The following table gives calculated values of the mean nearest-neighbour distance, work function, surface energy and band gap for 17 films that contain strontium. All calculations were carried out with PBEsol in the unnamed plane-wave code.

| crystal | crystal structure | film | mean nearest-neighbour distance (Å) | work function (eV) | surface energy (J/m²) | band gap (eV) |
|---|---|---|---|---|---|---|
| Sr2NbRuO6(100) | I4/m | 8.4 Å | 2.04 | 4.0 | 1.415 | 0.0 |
| SrYCoO4(100) | I4mm | 7.4 Å | 2.02 | 3.3 | 1.170 | 0.0 |
| Ba2SrPt3Sb3(10-10) | R32 | 4.5 Å | 2.76 | 3.2 | 0.627 | 0.0 |
| SrNiO2(001) | Cmcm | 3.7 Å | 1.96 | 3.3 | 1.050 | 0.0 |
| Ba2SrSi6(010) | C2/m | 6.0 Å | 2.72 | 3.4 | 0.722 | 0.0 |
| SrZrO2(11-20) | R3m | 3.6 Å | 2.14 | 2.5 | 0.499 | 0.0 |
| Sr2FeO3(010) | Immm | 7.6 Å | 2.07 | 2.1 | 0.970 | 0.0 |
| Sr2CrO4(001) | I4/mmm | 18.8 Å | 2.08 | 2.5 | 0.650 | 0.0 |
| SrCu2O3(100) | Cmmm | 5.9 Å | 1.99 | 4.1 | 0.963 | 0.0 |
| BaSrCa2Sb2O(100) | I4mm | 12.0 Å | 2.74 | 3.0 | 0.933 | 0.0 |
| BaSrCa8(110) | P4/m | 12.4 Å | 3.82 | 2.8 | 0.569 | 0.0 |
| Sr2N(11-20) | R-3m | 5.7 Å | 2.37 | 2.3 | 0.687 | 0.0 |
| Sr2AlO4(100) | I4/mmm | 9.4 Å | 2.07 | 4.9 | 1.052 | 0.0 |
| SrNiAgAs2(100) | I-4m2 | 4.3 Å | 2.52 | 3.7 | 0.742 | 0.0 |
| Sr3Fe2O5(010) | Immm | 3.8 Å | 2.06 | 2.4 | 0.979 | 0.0 |
| SrLa(11-20) | WC type | 7.7 Å | 3.53 | 2.7 | 0.607 | 0.0 |
| SrCu2Sb2(110) | P4/nmm | 4.5 Å | 2.65 | 3.9 | 0.653 | 0.0 |

Crystals with a larger mean nearest-neighbour distance tended to have a lower surface energy. This did not hold for BaSrCa2Sb2O(100) and SrZrO2(11-20). The mean nearest-neighbour distance of BaSrCa2Sb2O(100) was larger (2.74 Å against 2.14 Å), while its surface energy was higher (0.933 J/m² against 0.499 J/m²). Among the crystals of the table, Sr2NbRuO6(100) had the highest surface energy, at 1.415 J/m², and SrZrO2(11-20) the lowest, at 0.499 J/m².